Maximum shift of a host atom, outward shift of the neighbours and defect formation energy for nitrogen vacancies

For 15 nitrogen vacancies, maximum shift of a host atom, outward shift of the neighbours and defect formation energy were calculated with PBEsol, using VASP.

```
crystal,crystal structure,defect,max. shift of a host atom (Å),mean outward shift of neighbours (Å),defect formation energy (eV)
TaNbN2,P-6m2,"N vacancy, cell of 35 atoms",0.0,-0.008,3.1
Nb2CN,Pmmn,"N vacancy, cell of 31 atoms",0.1,-0.024,1.5
YSc2N3,P-3m1,"N vacancy (next to 6 Sc), cell of 23 atoms",0.1,0.073,3.5
Hf4C3N,Pm-3m,"N vacancy, cell of 31 atoms",0.1,0.081,4.2
Sc3In2N5,R-3m,"N vacancy (next to 6 Sc), cell of 29 atoms",0.1,0.100,3.8
ZrWN2,P-6,"N vacancy, cell of 35 atoms",0.1,-0.028,2.4
MgSiN2,I-42d,"N vacancy, cell of 31 atoms",0.1,0.030,5.5
LiMgN,Pnma,"N vacancy, cell of 23 atoms",0.2,0.089,4.3
AlGaAsN,P3m1,"N vacancy (next to 1 Al and 3 Ga), cell of 31 atoms",0.2,-0.016,2.7
ZnSiN2,R3m,"N vacancy (next to 1 Si), cell of 27 atoms",0.3,0.000,1.9
Cu4HN,P-42m,"N vacancy, +1.2% biaxial strain in the (001) plane, cell of 23 atoms",0.3,-0.299,-1.3
Al5InN6,P3m1,"N vacancy (site 6 of 6), cell of 47 atoms",0.4,-0.026,1.3
Ga2AsN,P-4m2,"N vacancy, cell of 31 atoms",0.4,-0.021,1.2
Al2PN,R3m,"N vacancy, cell of 27 atoms",0.6,0.049,3.5
Al4Ga2As3N3,P3m1,"N vacancy (next to 4 Al), cell of 35 atoms",0.7,0.006,3.1
```

Where the outward shift of the neighbours is larger, the defect formation energy is usually higher too. The N vacancy in Sc3In2N5 does not fit this trend. Its outward shift of the neighbours is larger than that of the N vacancy in MgSiN2 (0.100 Å against 0.030 Å), yet its defect formation energy is lower (3.8 eV against 5.5 eV). Defect formation energy ranges from −1.3 eV for the N vacancy in Cu4HN to 5.5 eV for the N vacancy in MgSiN2.

Defect energies are for neutral defects, with atoms exchanged with the pure elements.